# Mean nearest-neighbour distance and birefringence across a set of crystals that contain oxygen

For 9 crystals that contain oxygen we list here the mean nearest-neighbour distance and birefringence, which were obtained from calculations with PBEsol, carried out in VASP 6.6.1.

| crystal | mean nearest-neighbour distance (Å) | birefringence, extraordinary less ordinary index |
|---|---|---|
| Li3NbO4 (I-42m) | 1.90 | -0.01 |
| LiTaO3 (P4/mbm) | 2.05 | 0.00 |
| AcClO (P4/nmm) | 2.70 | -0.03 |
| LaOF (R-3m) | 2.44 | -0.08 |
| ScInO3 (R3m) | 2.08 | -0.04 |
| KNaSb2O6 (R3) | 2.09 | -0.21 |
| Ti2GePbO6 (P4mm) | 1.94 | -0.06 |
| Zr3SiO8 (P-43m) | 1.90 | 0.00 |
| LaLuV2O8 (I-4m2) | 1.82 | 0.21 |

Of the crystals listed, AcClO has the largest mean nearest-neighbour distance, 2.70 Å, and LaLuV2O8 the smallest, at 1.82 Å. The mean nearest-neighbour distance broadly moves against the birefringence, so that crystals whose birefringence is higher tend to have a mean nearest-neighbour distance that is smaller. The tendency does not hold everywhere. Compared with KNaSb2O6, AcClO has the higher birefringence (-0.03 against -0.21) but a mean nearest-neighbour distance that is larger, 2.70 Å against 2.09 Å.